## Computed mean nearest-neighbour distance and density for crystals of space group Cmmm

Using SevenNet-0 in SevenNet, we calculated the mean nearest-neighbour distance and density of 11 crystals of space group Cmmm, and the results are collected in the table below. Mean atomic masses come straight from the formulae rather than from the calculations.

```
crystal   mean nearest-neighbour distance (Å)  density (g/cm³)  mean atomic mass (u)
HfGe3O8                                  1.93            6.903                    44
GeSn3O8                                  1.99            6.503                    46
Si3SnO8                                  1.82            5.036                    28
TiMnO4                                   1.93            4.521                    28
Fe7PdPt8                                 2.67           15.225                   129
Zr3HfS8                                  2.70            4.800                    59
NbRuO4                                   2.02            6.160                    43
Al3CoRu2                                 2.54            7.234                    57
Pb2Br2O                                  2.77            6.955                   118
Mn2AlB2                                  2.01            5.782                    32
TiNbV2O8                                 1.98            4.654                    31
```

The mean nearest-neighbour distance and the mean atomic mass move together for most of these crystals, a larger mean nearest-neighbour distance generally coming with a higher mean atomic mass. The comparison of NbRuO4 with GeSn3O8 goes against the trend. With 2.02 Å to 1.99 Å, NbRuO4 has the larger mean nearest-neighbour distance, but with 43 u to 46 u, its mean atomic mass is the lower of the two. A further exception comes from Mn2AlB2 and HfGe3O8. The mean nearest-neighbour distance of Mn2AlB2 is larger, 2.01 Å compared with 1.93 Å, but its mean atomic mass of 32 u is lower than the 44 u found for HfGe3O8. No crystal in the table has a mean nearest-neighbour distance above that of Pb2Br2O, which comes to 2.77 Å, and none falls below that of Si3SnO8, at 1.82 Å. The mean nearest-neighbour distance of Fe7PdPt8 (2.67 Å) is close to that of Zr3HfS8 (2.70 Å), but the mean atomic mass is not: 129 u for Fe7PdPt8, 59 u for Zr3HfS8.